Films that contain silicon compared by mean nearest-neighbour distance and surface energy

Take 9 films that contain silicon. Their mean nearest-neighbour distance and surface energy were worked out with PBE in the unnamed plane-wave code, and that is what the table shows.

| crystal | crystal structure | film | mean nearest-neighbour distance (Å) | surface energy (J/m²) |
|---|---|---|---|---|
| W2MoSi6(010) | Fmmm | 11.8 Å | 2.566 | 2.4 |
| WSi3C4(11-20) | P3m1 | 7.8 Å | 1.860 | 2.3 |
| ZrHfSi2(010) | Pmc2_1 | 5.3 Å | 2.568 | 2.3 |
| TiMo2Si6(001) | C222 | 19.5 Å | 2.519 | 2.1 |
| SiGe2Sn3C6(010) | Cm | 10.2 Å | 1.975 | 1.8 |
| Si3GeC2(100) | I-4m2 | 4.9 Å | 1.961 | 1.3 |
| NiPdSiGe(010) | P2_1/m | 5.2 Å | 2.312 | 1.2 |
| TiPtSi2(010) | Pmc2_1 | 4.7 Å | 2.466 | 1.2 |
| K2CdSiSe4(100) | I-4 | 11.3 Å | 2.590 | 0.2 |

If you run down the column, W2MoSi6(010) has the highest surface energy at 2.4 J/m², and K2CdSiSe4(100) has the lowest at 0.2 J/m². If you try to line up the mean nearest-neighbour distances against the surface energies, no clear pattern comes out for these crystals.